### Maximum atomic spin moment and defect formation energy of point defects in crystals that contain iron

This table covers 10 point defects in crystals that contain iron. Its columns give the maximum atomic spin moment and defect formation energy. The numbers come from PBEsol calculations run in Quantum ESPRESSO 7.5.

\begin{tabular}{lrrrr}
\hline
crystal & crystal structure & defect & max. spin moment of an atom (μB) & defect formation energy (eV) \\
\hline
FePd3 & Cu3Au type & Fe vacancy, cell of 31 atoms & 3.309 & 1.440 \\
FeAgO2 & R-3m & Fe vacancy, cell of 27 atoms & 1.246 & 1.815 \\
Ba3TiFe2O9 & P-3m1 & Fe vacancy (site 3 of 3), cell of 29 atoms & 2.084 & 4.183 \\
FeCo2Si & Heusler & Fe-on-Si antisite, cell of 32 atoms & 2.675 & 1.294 \\
CrAlFe2 & Heusler & Cr-on-Fe antisite, cell of 32 atoms & 0.003 & 0.242 \\
Li2Fe2CS & P4mm & Fe vacancy, cell of 23 atoms & 0.299 & 1.074 \\
Fe4SbAs & P4mm & Sb-on-As antisite, cell of 24 atoms & 2.353 & 0.377 \\
Li2FeNiO4 & I-4m2 & Ni-on-Li antisite (site 2 of 2), cell of 32 atoms & 2.674 & 3.502 \\
LiFeP & P4/nmm & Fe-on-Li antisite, cell of 24 atoms & 2.682 & 1.464 \\
FeCo & CsCl type & Fe-on-Co antisite, cell of 32 atoms & 2.758 & 0.018 \\
\hline
\end{tabular}

- The defect formation energy does not rise or fall in any clear way with the maximum atomic spin moment. For these crystals, the two seem unrelated.
- Now split the table into two groups. 3 crystals contain oxygen. Their mean defect formation energy is 3.167 eV. The remaining crystals have a mean defect formation energy of 0.844 eV.
- Let us start with the defect formation energy. The Fe vacancy in Ba3TiFe2O9 has the highest defect formation energy in the table, at 4.183 eV. The Fe-on-Co antisite in FeCo has the lowest, at 0.018 eV.
- A similar maximum atomic spin moment does not mean a similar defect formation energy. The Fe-on-Si antisite in FeCo2Si has 2.675 μB and the Ni-on-Li antisite in Li2FeNiO4 has 2.674 μB. Yet their defect formation energy values are 1.294 eV and 3.502 eV.